Calculations with PBE in VASP provide the volumes per atom of the 10 crystals of two elements gathered in the table below. Of the quantities in the table, only the mean atomic mass is not a calculated result, being given by the formula of each crystal.

```
crystal   structure  volume per atom (Å³)  mean atomic mass (u)
Ti3Au4        Pm-3m                  21.4                133.07
InSb2      fluorite                  31.7                119.45
Sr2I          P-3m1                  45.8                100.71
CsCu3    Cu3Au type                  22.5                 80.89
InCu2      P6_3/mmc                  15.6                 80.64
NaSc2        P6/mmm                  27.0                 37.63
Mg13Cu3          Cm                  20.0                 31.66
AlP            Imm2                  20.9                 28.98
MoC4          Pm-3m                  13.4                 28.80
Mg2O           R-3m                  13.7                 21.54
```

Comparing the volume per atom with the mean atomic mass, one finds that the two mostly rise together, a larger volume per atom going with a higher mean atomic mass in most of the table. A departure from this tendency is seen for Sr2I and Ti3Au4. Of the two, Sr2I has the larger volume per atom, 45.8 Å³ compared with 21.4 Å³, whereas its mean atomic mass, 100.71 u, is lower than the 133.07 u of Ti3Au4. Of the crystals listed, Sr2I has the largest volume per atom, 45.8 Å³, and MoC4 the smallest, at 13.4 Å³.